# Calculated volume per atom and density for crystals of two elements

For this table I ran CP2K with PBEsol on 12 crystals of two elements and took their volume per atom and density from the output. I added the mean atomic mass for comparison, but it comes straight from the formula rather than from the calculations.

```
crystal,structure,volume per atom (Å³),mean atomic mass (u),density (g/cm³)
MgB2,P6/mmm,9.624,15,2.641
YB6,Pm-3m,9.744,22,3.744
Al5Rh,I4/mcm,16.561,40,3.974
GaP,wurtzite,20.355,50,4.107
LiZn,CsCl type,13.961,36,4.301
SnS,P4_2/mmc,27.569,75,4.541
ScCu,CsCl type,16.568,54,5.437
Al3Ru2,P6_3/mmc,15.560,57,6.042
TaP2,C2/m,15.668,81,8.581
ZrHf,WC type,22.250,135,10.065
NbRu3,Cu3Au type,14.487,99,11.351
AlAu2,I4/mmm,16.163,140,14.415
```

Of all the crystals here, AlAu2 has the highest density, 14.415 g/cm³, and MgB2 the lowest density, 2.641 g/cm³. Where the mean atomic mass is higher, the density is mostly higher as well. One case that goes against this is Al5Rh and LiZn: Al5Rh has the higher mean atomic mass of the two (40 u against 36 u), yet its density of 3.974 g/cm³ is lower than the 4.301 g/cm³ of LiZn. The reason Al5Rh comes out less dense than LiZn, despite its heavier atoms, is the volume per atom. It is 16.561 Å³ for Al5Rh and 13.961 Å³ for LiZn.